The table lists the mean nearest-neighbour distance, density and minimum direct gap of 15 crystals of space group C2/m that contain nitrogen, calculated with PBEsol in GPAW. The mean atomic mass follows from the chemical formula alone and did not need any calculation.

```
crystal	mean nearest-neighbour distance (Å)	mean atomic mass (u)	density (g/cm³)	minimum direct gap (eV)
Hf3N4	2.146	84	10.802	0.904
Sr2HfSnN4	2.329	66	7.698	1.342
Sr2ZrHfN4	2.340	63	7.356	0.681
Sb4N3F3	2.179	59	6.430	0.286
YSc2In3N6	2.265	51	6.812	2.115
HfSiGe4N8	1.927	44	6.978	0.960
Sc2InN3	2.231	41	5.888	0.802
As4N3F3	2.035	40	5.146	0.623
Sc3AlIn2N6	2.189	40	5.902	1.319
Sc5In2N7	2.216	39	5.686	0.827
YSc4InN6	2.221	39	5.439	1.443
ZnCd2C3N6	1.497	34	4.708	2.408
Al5InN6	2.007	28	5.079	3.314
Sc5Al2N7	2.144	27	4.296	1.229
ScAlN2	2.096	25	4.218	1.634
```

The density ranges from 4.218 g/cm³ for ScAlN2 to 10.802 g/cm³ for Hf3N4. A higher mean atomic mass mostly goes with a higher density in this table. Sb4N3F3 goes against this tendency. Its mean atomic mass is higher than that of HfSiGe4N8 (59 u against 44 u), yet its density, 6.430 g/cm³, is lower than the 6.978 g/cm³ of HfSiGe4N8. In this pair the less dense crystal is Sb4N3F3, despite its heavier atoms. Each atom takes up more room (15.134 Å³ against 10.354 Å³ for HfSiGe4N8), and because density is mean atomic mass divided by volume per atom, that explains the result. A second exception involves As4N3F3 and Sc5In2N7. As4N3F3 has the higher mean atomic mass (40 u against 39 u), yet its density of 5.146 g/cm³ is lower than the 5.686 g/cm³ found for Sc5In2N7. Although the atoms of As4N3F3 are heavier, As4N3F3 is less dense than Sc5In2N7 because they take up more room, 12.864 Å³ per atom against 11.524 Å³. Density is mean atomic mass divided by volume per atom, so the extra volume outweighs the extra mass. For the 4 crystals that contain hafnium, the density averages 8.209 g/cm³. The other crystals average 5.419 g/cm³.